# Density of states near the Fermi level and density of crystals of four elements

For 10 crystals of four elements we calculated density of states near the Fermi level and density with PBEsol, using VASP, and collected the results in the table.

\begin{tabular}{lrr}
\hline
crystal & DOS within 0.2 eV of the Fermi level (states/eV per atom) & density (g/cm³) \\
\hline
SnPbSeO2 (P4/mmm) & 0.08 & 8.0 \\
ZrNbSi2Ge2 (C2) & 0.25 & 6.7 \\
NbRuPb2O6 (I4/m) & 0.34 & 9.3 \\
HfNbCrN3 (P3m1) & 0.36 & 10.0 \\
LuMgIn3Tl3 (P-4m2) & 0.51 & 9.7 \\
SrCa2IrO6 (Fm-3m) & 0.54 & 5.2 \\
BaMnSbF (P4/nmm) & 0.64 & 6.0 \\
TiAlCoCu (P4mm) & 0.70 & 6.5 \\
TiNiPd2Ge2 (P-6m2) & 0.71 & 9.1 \\
Co3PtRu2Si3 (Amm2) & 1.01 & 9.5 \\
\hline
\end{tabular}

The highest density in the table belongs to HfNbCrN3, at 10.0 g/cm³. At the other end is SrCa2IrO6, with 5.2 g/cm³. The densities do not follow the densities of states near the Fermi level in any recognisable pattern. A close match in density of states near the Fermi level does not mean a close density: TiAlCoCu (0.70 states/eV per atom, 6.5 g/cm³) and TiNiPd2Ge2 (0.71 states/eV per atom, 9.1 g/cm³) show this.